This table holds calculated values of the formation energy, band gap and mean nearest-neighbour distance for 13 crystals that contain oxygen. All calculations used vdW-DF-C09 and were run in SIESTA.

```
crystal            formation energy (eV/atom)  band gap (eV)  mean nearest-neighbour distance (Å)
MgZn3Ge2O8 (R-3m)                     −1.9027            1.5                                1.893
Ca3SiO (Pm-3m)                        −1.7155            0.0                                2.524
GaAgO2 (P4/mmm)                       −0.8373            0.0                                2.077
AlGaIn2O6 (P-6m2)                     −2.2707            1.6                                1.978
ZnHgO2 (P3m1)                         −0.9737            0.0                                2.036
Ag3O4 (P2_1/c)                        −0.1743            0.0                                2.059
Zn3CuO4 (Pm-3m)                       −1.4898            0.0                                2.117
ZnO (rock salt)                       −1.7195            1.1                                2.127
ScGaCu2O4 (P-3m1)                     −2.0062            1.0                                1.896
ZrNbPb2O6 (P4mm)                      −2.4888            0.0                                2.188
MoO3 (Pnma)                           −2.0591            1.5                                1.779
SiO2 (rutile)                         −2.8475            5.0                                1.778
TiWO4 (I-4m2)                         −2.6738            0.0                                1.955
```

At the top of the range in mean nearest-neighbour distance sits Ca3SiO with 2.524 Å, and at the bottom SiO2 with 1.778 Å. As a rule, the band gap tends to be smaller where the mean nearest-neighbour distance is larger.

Compare ZnO and TiWO4: ZnO has a larger mean nearest-neighbour distance, 2.127 Å against 1.955 Å, and still its band gap of 1.1 eV is larger than the 0.0 eV of TiWO4. With 1.779 Å and 1.778 Å, MoO3 and SiO2 are nearly equal in mean nearest-neighbour distance, yet the band gap is 1.5 eV for MoO3 and 5.0 eV for SiO2.